**Defect formation energy and maximum gap near the Fermi level across point defects in crystals that contain sulfur**

For 16 point defects in crystals that contain sulfur, the defect formation energy and maximum gap near the Fermi level given below were calculated at the LDA level using VASP 6.6.1.

<table>
<tr><th>crystal</th><th>crystal structure</th><th>defect</th><th>defect formation energy (eV)</th><th>max. gap near the Fermi level (eV)</th></tr>
<tr><td>Ge2SeS</td><td>R3m</td><td>Ge-on-Se antisite, cell of 28 atoms</td><td>1.703</td><td>0.242</td></tr>
<tr><td>Pt3Se5S</td><td>–</td><td>Pt vacancy (next to 2 S and 4 Se), sheet, cell of 26 atoms</td><td>3.044</td><td>0.331</td></tr>
<tr><td>SnBiSbS4</td><td>–</td><td>Bi-on-Sb antisite, sheet, cell of 28 atoms</td><td>-0.318</td><td>0.526</td></tr>
<tr><td>MoS2</td><td>–</td><td>S-on-Mo antisite, sheet, cell of 36 atoms</td><td>2.722</td><td>0.553</td></tr>
<tr><td>SnPbSeS</td><td>–</td><td>Pb-on-Se antisite, sheet, cell of 36 atoms</td><td>2.661</td><td>0.555</td></tr>
<tr><td>HfSeS</td><td>–</td><td>Hf vacancy, sheet, cell of 35 atoms</td><td>7.762</td><td>0.676</td></tr>
<tr><td>Cd2SeS</td><td>Pmn2_1</td><td>S-on-Se antisite, cell of 32 atoms</td><td>-0.296</td><td>0.678</td></tr>
<tr><td>SbAsTe2S</td><td>–</td><td>Sb vacancy, sheet, cell of 34 atoms</td><td>1.689</td><td>0.825</td></tr>
<tr><td>WS2</td><td>–</td><td>W vacancy, sheet, cell of 35 atoms</td><td>7.221</td><td>0.951</td></tr>
<tr><td>ZnCd3S4</td><td>Cm</td><td>Cd-on-Zn antisite, cell of 32 atoms</td><td>0.381</td><td>1.109</td></tr>
<tr><td>Ge4SN4O</td><td>Cm</td><td>Ge interstitial, cell of 31 atoms</td><td>2.700</td><td>1.135</td></tr>
<tr><td>ZrS2</td><td>–</td><td>S vacancy, sheet, cell of 35 atoms</td><td>0.524</td><td>1.149</td></tr>
<tr><td>ZnGa2Se2S2</td><td>Cmm2</td><td>Se vacancy, cell of 27 atoms</td><td>2.469</td><td>1.170</td></tr>
<tr><td>AlInS3</td><td>P6_3/mmc</td><td>Al vacancy, cell of 29 atoms</td><td>4.686</td><td>1.171</td></tr>
<tr><td>Zn2Cd2SeS3</td><td>Pmm2</td><td>Cd vacancy (next to 2 S and 2 Se), cell of 31 atoms</td><td>3.163</td><td>1.194</td></tr>
<tr><td>NaLi3S2</td><td>Fd-3m</td><td>F interstitial, cell of 25 atoms</td><td>-2.211</td><td>3.017</td></tr>
</table>

The defect formation energy and the maximum gap near the Fermi level of these crystals do not appear to be related in any systematic way. The highest defect formation energy in the table belongs to the Hf vacancy in HfSeS (7.762 eV). The lowest belongs to the F interstitial in NaLi3S2 (-2.211 eV).

Defect energies are stated for neutral defects, with atoms exchanged with the pure elements.